We calculated the minimum direct gaps of 6 crystals that contain oxygen with PW91, using SIESTA, and the results are collected in the table. The geometry of each crystal comes from an earlier relaxation with PBEsol. The column for mean atomic mass is determined by the formula alone, not by the calculations.

```
crystal             minimum direct gap (eV)  mean atomic mass (u)
KBiO2 (R-3m)                           1.73                  70.0
Sc2GaInO6 (P-3m1)                      2.21                  37.0
HfSnPb2O6 (P4/mmm)                     2.47                  80.8
TiSiN2O (Cc)                           2.48                  24.0
SiGeO4 (P2_1)                          3.89                  27.5
Sc2TiSiO7 (Cm)                         4.19                  25.3
```

As a rule, though not a strict one, the crystals with a larger minimum direct gap are those with a lower mean atomic mass. One exception is HfSnPb2O6 compared with KBiO2. Although the minimum direct gap of HfSnPb2O6 is larger, at 2.47 eV against 1.73 eV, its mean atomic mass of 80.8 u is higher than the 70.0 u of KBiO2. HfSnPb2O6 and TiSiN2O have nearly the same minimum direct gap, 2.47 eV and 2.48 eV, yet their mean atomic masses differ clearly: 80.8 u against 24.0 u.

These results say nothing about whether every crystal here can be made, and some of them exist only on paper.